This table lists the elastic constant C33 and elastic constant C11 of 15 crystals of space group P-6m2 that contain tin, calculated with MACE-MPA-0 in MACE 0.3.16. Some of these crystals exist only on paper, and calculations of this kind can't say whether all of them can be made.

```
crystal      C33 (GPa)  C11 (GPa)
Fe3W3Sn2         213.5     205.45
Na2GeSnO4        151.8      51.57
Sc2ZnSnO6        164.7     186.63
Na2CdSnO4         80.3     112.69
Ti12TlCd2Sn      195.8     142.55
AuPd2Sn          179.1      83.02
AgAu2Sn          117.9      66.15
InCuSn2           55.5      62.91
Na2SnPbO4        118.8      77.70
Ag3Pd3Sn2        148.7     134.47
Sc3Mn3Sn2         89.3      81.70
Ti3Fe3Sn2        154.2     136.41
Pd4GeSn          174.6     166.42
InCu6Sn          172.2     141.02
Ti12In2SiSn      224.0     146.08
```

The highest elastic constant C33 in the table belongs to Ti12In2SiSn, at 224.0 GPa, and the lowest elastic constant C33 belongs to InCuSn2, at 55.5 GPa. There is a general tendency here: the elastic constant C33 is mostly higher where the elastic constant C11 is higher.

Na2CdSnO4 doesn't follow this tendency: its elastic constant C11 is higher than that of Na2GeSnO4 (112.69 GPa against 51.57 GPa), yet its elastic constant C33 is lower (80.3 GPa against 151.8 GPa). Sc2ZnSnO6 and Ti12TlCd2Sn also go against the trend. Sc2ZnSnO6 has the higher elastic constant C11 (186.63 GPa against 142.55 GPa), yet its elastic constant C33 is lower (164.7 GPa against 195.8 GPa). On average, the elastic constant C33 is 191.3 GPa for the 3 crystals that contain titanium and 138.9 GPa for the rest. The elastic constant C11 hardly tells AuPd2Sn and Sc3Mn3Sn2 apart (83.02 GPa against 81.70 GPa). The elastic constant C33 does, with 179.1 GPa against 89.3 GPa.